The table lists 13 crystals of two elements with their elastic constant C11 and volume per atom. We calculated these values with BLYP, using VASP.

```
crystal          C11 (GPa)  volume per atom (Å³)
MoB2 (P6/mmm)        562.6                   9.1
WB2 (P6/mmm)         577.4                   9.2
LuB6 (Pm-3m)         423.0                   9.9
YB6 (Pm-3m)          436.1                  10.0
LaB6 (Pm-3m)         445.1                  10.5
BP (wurtzite)        382.1                  12.1
TiAl (P4/mmm)        172.4                  16.7
NbAl (P4/mmm)        267.1                  17.4
AlP (wurtzite)       146.6                  21.5
GaP (wurtzite)       135.9                  22.0
YSe (rock salt)      162.1                  25.3
InP (wurtzite)        91.7                  28.0
AlSb (wurtzite)       84.3                  31.7
```

WB2 has the highest elastic constant C11 in the table, at 577.4 GPa. AlSb has the lowest, at 84.3 GPa. In most cases, the crystals with a higher elastic constant C11 have a smaller volume per atom.

An exception appears for LaB6 and LuB6. Their elastic constants C11 are 445.1 GPa and 423.0 GPa, so the elastic constant C11 of LaB6 is higher. Their volumes per atom are 10.5 Å³ and 9.9 Å³, so the volume per atom of LaB6 is larger. Moving one element down its group gives BP 382.1 GPa, AlP 146.6 GPa, GaP 135.9 GPa, InP 91.7 GPa. The elastic constant C11 decreases steadily.